Listed below are 15 films that contain oxygen with their minimum direct gap and ionisation energy, each worked out in GPAW 26.7.0 with PBE.

```
crystal          crystal structure                     film  minimum direct gap (eV)  ionisation energy (eV)
Ag2O(111)                    Pn-3m                   11.1 Å                     0.35                    5.07
Zn2CdO3(010)                  Imm2                   10.2 Å                     0.82                    6.10
YZnAsO(100)                 P4/nmm                    4.0 Å                     1.01                    4.21
SnO2(010)                     Pbcn                    5.8 Å                     1.20                    7.35
Mg5Zn2O7(110)                    –  10 Å, Zn at the surface                     1.21                    5.65
AlAgO2(11-20)                 R-3m                    8.7 Å                     1.40                    5.25
Cs6IClO2(11-20)              P-6m2                    8.1 Å                     1.40                    2.56
YCuTeO(11-20)                 P3m1                    8.0 Å                     1.76                    4.22
InBiO3(100)                   Pnma                    6.1 Å                     1.89                    5.65
GeO2(001)                     Pbcn                    9.7 Å                     2.24                    7.51
TiSnO4(100)                  I-4m2                    5.8 Å                     2.31                    6.41
Mg2ZnSnO4(001)                   –   9 Å, Sn at the surface                     2.41                    4.57
Ba2TaBiO6(010)                C2/m                   12.2 Å                     2.58                    5.19
MgO(11-20)                P6_3/mmc                    3.5 Å                     3.06                    5.53
ZrO2(100)                 P4_2/nmc                   21.7 Å                     3.59                    5.90
```

No crystal here goes above the minimum direct gap of ZrO2(100), which is 3.59 eV, or below that of Ag2O(111), which is 0.35 eV. In this table, the ionisation energy and the minimum direct gap show no clear relation to each other.